This table holds the elastic constant C12 and Poisson's ratio of 13 crystals that contain antimony. The numbers come from PET-MAD-S 1.6 calculations run in UPET 0.3.1.

```json
[
  {"crystal": "Nb6BiSb", "structure": "Pm-3", "C12 (GPa)": 82, "Poisson's ratio": 0.268},
  {"crystal": "Zn6Sb3As", "structure": "R-3m", "C12 (GPa)": 43, "Poisson's ratio": 0.374},
  {"crystal": "In4Sb2PN", "structure": "R3m", "C12 (GPa)": 43, "Poisson's ratio": 0.349},
  {"crystal": "InBSbP", "structure": "R3m", "C12 (GPa)": 42, "Poisson's ratio": 0.242},
  {"crystal": "Ga4SbAs2P", "structure": "P3m1", "C12 (GPa)": 41, "Poisson's ratio": 0.239},
  {"crystal": "In4Sb3As", "structure": "P-43m", "C12 (GPa)": 37, "Poisson's ratio": 0.305},
  {"crystal": "Ga3InSb2P2", "structure": "R3m", "C12 (GPa)": 36, "Poisson's ratio": 0.263},
  {"crystal": "GaIn4Sb2P3", "structure": "R3m", "C12 (GPa)": 35, "Poisson's ratio": 0.295},
  {"crystal": "Ga2CuSbS2", "structure": "I-4m2", "C12 (GPa)": 29, "Poisson's ratio": 0.287},
  {"crystal": "Al2SbP", "structure": "P-4m2", "C12 (GPa)": 26, "Poisson's ratio": 0.262},
  {"crystal": "Al4Sb3As", "structure": "P-4m2", "C12 (GPa)": 22, "Poisson's ratio": 0.260},
  {"crystal": "AlGa4Sb5", "structure": "I-4m2", "C12 (GPa)": 19, "Poisson's ratio": 0.264},
  {"crystal": "NaSnSb", "structure": "P6_3mc", "C12 (GPa)": 18, "Poisson's ratio": 0.272}
]
```

In this table, Poisson's ratio and elastic constant C12 show no clear relation. The Poisson's ratio is highest for Zn6Sb3As (0.374) and lowest for Ga4SbAs2P (0.239).